Calculations with PET-OMAD-S in UPET 0.3.1 gave the maximum shift of a host atom and outward shift of the neighbours of 10 zirconium vacancies in crystals that contain carbon, which are collected in the table below.

| crystal | crystal structure | defect | max. shift of a host atom (Å) | mean outward shift of neighbours (Å) |
|---|---|---|---|---|
| ZrTaC2 | R-3m | Zr vacancy, cell of 27 atoms | 0.074 | 0.04 |
| Zr3Ta3Al2C4 | P-3m1 | Zr vacancy (6-fold site), cell of 35 atoms | 0.092 | 0.06 |
| Zr3CN2 | I4/mmm | Zr vacancy (next to 4 C and 2 N), cell of 29 atoms | 0.100 | 0.07 |
| Zr3HfC4 | P4/mmm | Zr vacancy (site 2 of 2), cell of 31 atoms | 0.108 | 0.09 |
| ZrHfC2 | Pmmn | Zr vacancy, cell of 31 atoms | 0.105 | 0.10 |
| Zr2CN | P4/mmm | Zr vacancy (next to 2 C and 4 N), cell of 31 atoms | 0.103 | 0.10 |
| Zr4WC5 | R-3m | Zr vacancy (site 2 of 2), cell of 29 atoms | 0.113 | 0.10 |
| Zr4TiC5 | C2/m | Zr vacancy (site 1 of 2), cell of 29 atoms | 0.169 | 0.11 |
| Zr4Al2CN | P-3m1 | Zr vacancy (next to 3 C), cell of 31 atoms | 0.130 | 0.12 |
| Zr2TaC | P6_3/mmc | Zr vacancy, cell of 31 atoms | 0.151 | 0.12 |

The maximum shift of a host atom ranged from 0.074 Å for the Zr vacancy in ZrTaC2 to 0.169 Å for the Zr vacancy in Zr4TiC5. The maximum shift of a host atom and the outward shift of the neighbours generally rose together: a larger maximum shift of a host atom mostly went with a larger outward shift of the neighbours. Compared with the Zr vacancy in Zr2CN, the Zr vacancy in Zr3HfC4 had a larger maximum shift of a host atom, 0.108 Å against 0.103 Å, and yet a smaller outward shift of the neighbours, 0.09 Å against 0.10 Å, contrary to the tendency.